# Calculated surface energy and density of states near the Fermi level for films that contain nitrogen

Below are the surface energy and density of states near the Fermi level for 9 films that contain nitrogen, calculated with PBE as implemented in VASP.

\begin{tabular}{lrrrr}
\hline
crystal & crystal structure & film & surface energy (J/m²) & DOS within 0.2 eV of the Fermi level (states/eV per atom) \\
\hline
Ta2NbN3(10-10) & P-62c & 4.5 Å & 3.103 & 0.89 \\
VBiN2F2(010) & Cmmm & 11.3 Å & 0.175 & 0.56 \\
TiMoN2(11-20) & P-6m2 & 8.6 Å & 2.529 & 0.54 \\
NbWCN(11-20) & P3m1 & 8.8 Å & 3.167 & 0.53 \\
Nb5CN4(001) & I4/m & 8.8 Å & 1.181 & 0.50 \\
TaW2N3(11-20) & P-6m2 & 7.3 Å & 1.941 & 0.45 \\
ZrTi5N6(010) & C2/m & 13.7 Å & 2.646 & 0.43 \\
Sc2VN3(10-10) & P-3m1 & 10.7 Å & 2.281 & 0.42 \\
TiSiN2(11-20) & R-3m & 8.3 Å & 2.154 & 0.39 \\
\hline
\end{tabular}

Comparing the surface energy with the density of states near the Fermi level row by row, no consistent pattern shows up. The 3 crystals that contain niobium have a mean density of states near the Fermi level of 0.64 states/eV per atom, against 0.47 states/eV per atom for the rest.